We calculated the maximum zone-centre phonon frequency without LO shift and elastic constant C44 of 15 crystals of space group P3m1. The method was PET-OMAD-S, and the program was UPET.

```
crystal     max. phonon at Γ, no LO shift (cm⁻¹)  C44 (GPa)
Al2GaBN4                                 1099.03      100.6
AlW2N3                                    958.54       53.0
ZrTaWC3                                   699.38      210.6
HfTiWC3                                   696.25      204.2
TiTa2MoC2                                 677.06       53.8
ZrWC                                      608.74       59.3
Si7Ge                                     493.01       40.1
Al2Ga3InP6                                443.65       33.4
Ga3BiSbP                                  323.48       21.8
Y3Sc2InAs6                                264.76       44.1
TiCu                                      251.38       37.7
GaIn3Sb4                                  196.98       17.4
SrZnCdAs2                                 192.05       22.8
CaZn2BiAs                                 180.04        7.0
CaCd2BiAs                                 162.77       13.7
```

ZrTaWC3 has the highest elastic constant C44 in the table, 210.6 GPa. CaZn2BiAs has the lowest, 7.0 GPa. The table shows a trend. When the elastic constant C44 is higher, the maximum zone-centre phonon frequency without LO shift is mostly higher too. Al2GaBN4 and ZrTaWC3 are a counterexample. With 210.6 GPa against 100.6 GPa, ZrTaWC3 has the higher elastic constant C44. But its maximum zone-centre phonon frequency without LO shift is lower: 699.38 cm⁻¹, against 1099.03 cm⁻¹ for Al2GaBN4. The mean elastic constant C44 is 132.0 GPa for the 4 crystals that contain carbon, and 35.6 GPa for the rest.